The basal-plane Drude plasma energy and transverse speed of sound of crystals of two elements

Listed here are 10 crystals of two elements with their basal-plane Drude plasma energy and transverse speed of sound, all calculated with PBEsol using Quantum ESPRESSO 7.5.

| crystal | structure | basal-plane Drude plasma energy (eV) | transverse speed of sound (km/s) |
|---|---|---|---|
| LaCu2 | P6/mmm | 5.7 | 1.64 |
| TiW2 | I4/mmm | 7.2 | 2.10 |
| Hf2Cu | I4/mmm | 3.9 | 2.17 |
| TiW2 | CdI2 type | 6.2 | 2.45 |
| ZnNi | P4/mmm | 5.6 | 2.86 |
| NbZn | P4/mmm | 6.7 | 2.88 |
| TiMo2 | CdI2 type | 6.1 | 2.89 |
| NbPd3 | I4/mmm | 4.8 | 2.90 |
| PdRu | P4/mmm | 7.8 | 3.22 |
| TiGa | P4/mmm | 5.3 | 3.42 |

There is no evident connection here between basal-plane Drude plasma energy and transverse speed of sound. Although their basal-plane Drude plasma energies are almost equal, at 5.7 eV and 5.6 eV, LaCu2 and ZnNi differ clearly in transverse speed of sound: 1.64 km/s against 2.86 km/s.